# Crystals of the CdI2 type: lattice parameter c, volume per atom and shear modulus from calculation

The table below lists the lattice parameter c, volume per atom and shear modulus of 7 crystals of the CdI2 type, all calculated with rVV10 in the unnamed code.

| crystal | c (Å) | volume per atom (Å³) | shear modulus (GPa) |
|---|---|---|---|
| SiSe2 | 6.13 | 22.307 | 24.06 |
| SnSe2 | 6.05 | 27.018 | 16.48 |
| PtS2 | 5.03 | 19.090 | 36.31 |
| MoTe2 | 7.17 | 26.584 | 21.41 |
| SiO2 | 4.56 | 9.690 | 55.08 |
| GeSe2 | 5.91 | 23.541 | 12.34 |
| SnCl2 | 5.62 | 29.858 | 8.24 |

As a rule, though not without exceptions, the shear modulus is lower where the volume per atom is larger. The rule does not hold for every pair. SnSe2 has a larger volume per atom than GeSe2 (27.018 Å³ against 23.541 Å³), yet a higher shear modulus (16.48 GPa against 12.34 GPa). Replacing one element, step by step, by the one below it in the same group raises the volume per atom throughout: SiSe2 22.307 Å³, GeSe2 23.541 Å³, SnSe2 27.018 Å³. At the top stands SnCl2, whose volume per atom of 29.858 Å³ is the largest in the table. At the other end lies SiO2, at 9.690 Å³.